### Crystals that contain arsenic: Young's modulus and elastic constant C11

I ran LDA calculations in SIESTA 5.4.2 for 10 crystals that contain arsenic. The table gives their Young's modulus and elastic constant C11.

```
crystal	structure	Young's modulus (GPa)	C11 (GPa)
Mg2AsBr	R3m	25	62
MgZnAsI	P3m1	16	62
Mg2HgAsP	P3m1	69	107
MgCd2AsP	P3m1	69	111
Al2SbAs	R3m	89	116
AlGa2As3	I-4m2	108	139
InAs	rock salt	82	157
B2SbAs	P-4m2	240	267
NbAs	I4_1md	231	300
BAs	P-6m2	98	343
```

The 4 crystals that contain magnesium have a mean elastic constant C11 of 86 GPa. The others average 220 GPa. Crystals with a higher elastic constant C11 mostly have a higher Young's modulus as well. It is a tendency, not a strict rule. BAs is one case that doesn't fit. Its elastic constant C11 of 343 GPa is higher than the 267 GPa of B2SbAs. Its Young's modulus of 98 GPa is lower than the 240 GPa of B2SbAs.